CP2K calculations at the PBE level provide the densities listed here for 11 crystals of space group Cmmm. Mean atomic masses in the table follow from the formulas and are not results of the calculations.

```
crystal        mean atomic mass (u)  density (g/cm³)
VAlS4                         34.36             3.10
Co3NiSi8                      38.35             4.93
ScTaN2O                       53.98             5.47
RuGeSe4                       81.60             5.89
LiZr2InNi                     72.58             6.42
SiPbO4                        49.88             7.42
NbW2MoO8                      57.04             8.27
Hf4TiTaNb2Si8                 84.58             8.47
YRu2ReSi2                     88.90             9.00
TaAg                         144.41            13.46
TiW2                         138.52            14.34
```

The highest density in the table belongs to TiW2 (14.34 g/cm³), the lowest to VAlS4 (3.10 g/cm³). Crystals with a higher mean atomic mass mostly have a higher density as well.

Compared with SiPbO4, RuGeSe4 has the higher mean atomic mass (81.60 u against 49.88 u), yet its density, at 5.89 g/cm³ against 7.42 g/cm³, is lower. Although the atoms of RuGeSe4 are heavier, it is the less dense of the two because they take up more room, with a volume per atom of 23.01 Å³ against 11.17 Å³ for SiPbO4. Since density is the mean atomic mass divided by the volume per atom, this accounts for the difference.